## Band gap, formation energy and mean nearest-neighbour distance across a set of crystals that contain bismuth

Calculated with PBE+D3(BJ) in GPAW 26.7.0, the band gap, formation energy and mean nearest-neighbour distance of 11 crystals that contain bismuth are collected in the table below. Unlike the other columns, the mean atomic mass comes from the formula rather than from the calculations.

```
crystal	structure	band gap (eV)	formation energy (eV/atom)	mean atomic mass (u)	mean nearest-neighbour distance (Å)
Bi2SbTe3	P3m1	0.0	-0.1673	153.75	3.071
Bi2Te2Se	P2/m	0.3	-0.2635	150.43	2.984
BiI3	R-3	2.3	-0.8025	147.42	3.089
BiSbTe3	P2_1/m	0.2	-0.1707	142.71	3.022
Bi2I3Br3	Cm	2.3	-0.8846	129.80	2.961
Bi3As3Te4Se2	P3m1	0.2	-0.0888	126.67	2.899
BiPTe	P3m1	0.0	0.0621	122.52	2.824
Al3InBi2Sb2	Fmm2	0.0	0.0879	107.16	2.814
GaBiAsP	Pmm2	0.0	0.1184	96.15	2.516
BiSbAs2Cl2	P-6m2	0.0	0.0379	91.91	2.957
VBiS4	P2/m	0.0	-0.5506	64.69	2.422
```

The mean atomic mass and the mean nearest-neighbour distance tend to rise together: crystals with a higher mean atomic mass mostly show a larger mean nearest-neighbour distance. With a mean atomic mass of 122.52 u, BiPTe exceeds BiSbAs2Cl2 (91.91 u) in this respect, yet the mean nearest-neighbour distance of BiPTe, 2.824 Å, is smaller than that of BiSbAs2Cl2, 2.957 Å. At 3.089 Å, the mean nearest-neighbour distance of BiI3 is the largest in the set. That of VBiS4, 2.422 Å, is the smallest.